For 7 crystals that contain zirconium, we calculated density, mean nearest-neighbour distance and density of states near the Fermi level with PBEsol, using Quantum ESPRESSO. The results are given in the following table. Only the mean atomic mass is not a calculated quantity here. It is fixed by the formula.

| crystal | structure | density (g/cm³) | mean nearest-neighbour distance (Å) | mean atomic mass (u) | DOS within 0.2 eV of the Fermi level (states/eV per atom) |
|---|---|---|---|---|---|
| ZrAl | WC type | 5.0 | 3.0063 | 59.1 | 1.11 |
| ZrTiSe4 | I-4m2 | 5.4 | 2.5568 | 75.8 | 0.26 |
| Zr3Al | P6_3/mmc | 6.1 | 2.9887 | 75.2 | 0.81 |
| Zr4MoC5 | R-3m | 7.1 | 2.2836 | 52.1 | 0.25 |
| ZrHfC2 | R-3m | 9.8 | 2.3145 | 73.4 | 0.15 |
| ZrPb | CsCl type | 10.8 | 3.1027 | 149.2 | 1.42 |
| ZrWMo | Imma | 11.4 | 2.8165 | 123.7 | 0.50 |

There is a general tendency for the density of states near the Fermi level to be higher in crystals whose mean nearest-neighbour distance is larger. Against this trend, ZrHfC2 has a larger mean nearest-neighbour distance than Zr4MoC5 (2.3145 Å versus 2.2836 Å), and still the density of states near the Fermi level of ZrHfC2 is lower: 0.15 states/eV per atom against 0.25 states/eV per atom. Of all entries, ZrHfC2 shows the lowest density of states near the Fermi level, 0.15 states/eV per atom, and ZrPb the highest, 1.42 states/eV per atom.